Films that contain potassium: mean nearest-neighbour distance and surface energy

Listed below are 8 films that contain potassium together with their mean nearest-neighbour distance and surface energy. All values were calculated with PET-OMat-S+D3(BJ) using UPET.

| crystal | crystal structure | film | mean nearest-neighbour distance (Å) | surface energy (J/m²) |
|---|---|---|---|---|
| KMgAs(100) | P4/nmm | 9.2 Å | 2.85 | 0.69 |
| K2NiAs2(100) | Cmcm | 9.6 Å | 2.72 | 0.48 |
| K4NaCl5(100) | C2/m | 19.1 Å | 2.97 | 0.47 |
| K3Na2Cl5(100) | Immm | 8.3 Å | 2.83 | 0.39 |
| K5Sr2As3(100) | I4/mmm | 5.4 Å | 3.22 | 0.38 |
| KCl(110) | rock salt | 8.8 Å | 3.06 | 0.36 |
| K5BrCl4(11-20) | R-3m | 6.8 Å | 3.12 | 0.36 |
| RbKCl2(11-20) | R-3m | 4.5 Å | 3.04 | 0.30 |

The largest mean nearest-neighbour distance in the table is found for K5Sr2As3(100) (3.22 Å), the smallest for K2NiAs2(100) (2.72 Å). Crystals with a higher surface energy tend to have a smaller mean nearest-neighbour distance. K5Sr2As3(100) and RbKCl2(11-20) go against this. Although the surface energy of K5Sr2As3(100) (0.38 J/m²) is higher than that of RbKCl2(11-20) (0.30 J/m²), a larger mean nearest-neighbour distance is obtained for K5Sr2As3(100): 3.22 Å against 3.04 Å.